The entries of the following table give the mean nearest-neighbour distance and elastic constant C44 of 11 crystals that contain selenium, as computed with PBEsol in VASP.

| crystal | structure | mean nearest-neighbour distance (Å) | C44 (GPa) |
|---|---|---|---|
| Be2SeS | I-42d | 2.13 | 74.71 |
| Zn2BeSeS2 | I-4m2 | 2.25 | 49.42 |
| ZnBe3Se2S2 | R3m | 2.16 | 42.45 |
| NiBiSe | P2_13 | 2.51 | 41.32 |
| Mg3ZnSe4 | R-3m | 2.69 | 40.68 |
| TaSe4 | P4/mcc | 2.57 | 26.55 |
| EuSe | rock salt | 2.98 | 23.65 |
| Zn2HgTeSe2 | P3m1 | 2.50 | 18.41 |
| MgZn2CdSe4 | P3m1 | 2.49 | 16.24 |
| RbLiSe | P4/nmm | 2.90 | 11.42 |
| Cs4TiSe4 | P-43m | 2.92 | 5.29 |

The mean nearest-neighbour distance ranges from 2.13 Å for Be2SeS to 2.98 Å for EuSe. The elastic constant C44 and the mean nearest-neighbour distance broadly move in opposite directions. Where the elastic constant C44 is higher, the mean nearest-neighbour distance is usually smaller. The trend does not hold for every pair. For Mg3ZnSe4 the elastic constant C44 is 40.68 GPa, higher than the 16.24 GPa of MgZn2CdSe4, but the mean nearest-neighbour distance of Mg3ZnSe4 is 2.69 Å, which is larger than the 2.49 Å found for MgZn2CdSe4.